# Calculated c-axis phonon-limited resistivity at 300 K and density for crystals that contain vanadium

The table lists c-axis phonon-limited resistivity at 300 K and density for 14 crystals that contain vanadium. All values were calculated with PBEsol in the unnamed plane-wave code.

\begin{tabular}{lrrr}
\hline
crystal & structure & c-axis phonon-limited resistivity at 300 K (μΩ cm) & density (g/cm³) \\
\hline
Ti2VSi2 & P4/mbm & 23.5 & 4.75 \\
Ti3VC4 & I4/mmm & 22.5 & 5.26 \\
VSi2 & P6\_422 & 32.7 & 4.77 \\
Nb3VN4 & P-6m2 & 24.7 & 7.91 \\
Nb2VCN2 & P-6m2 & 72.7 & 7.56 \\
NbVN2 & P-6m2 & 19.5 & 7.47 \\
Ti3VAl2N2 & P3m1 & 64.2 & 4.60 \\
VSiGe & P4/nmm & 16.6 & 6.26 \\
VP & NiAs type & 22.0 & 5.28 \\
V3Pd2 & I4/mmm & 35.9 & 8.93 \\
VMo7 & P4/mmm & 6.5 & 9.98 \\
TiVCN & R3m & 39.1 & 5.72 \\
Zr2Ta2VN5 & P-6m2 & 117.8 & 10.30 \\
TaV & P4/mmm & 39.0 & 12.50 \\
\hline
\end{tabular}

At the top of the range is Zr2Ta2VN5, with the highest c-axis phonon-limited resistivity at 300 K: 117.8 μΩ cm. At the bottom is VMo7, with 6.5 μΩ cm. Density and c-axis phonon-limited resistivity at 300 K do not follow each other in any clear way in this set.

By density, Nb2VCN2 and NbVN2 are almost equal (7.56 g/cm³ and 7.47 g/cm³). By c-axis phonon-limited resistivity at 300 K, they are not: 72.7 μΩ cm against 19.5 μΩ cm. A mean c-axis phonon-limited resistivity at 300 K of 56.3 μΩ cm holds for the 6 crystals that contain nitrogen. The remaining crystals average 24.8 μΩ cm.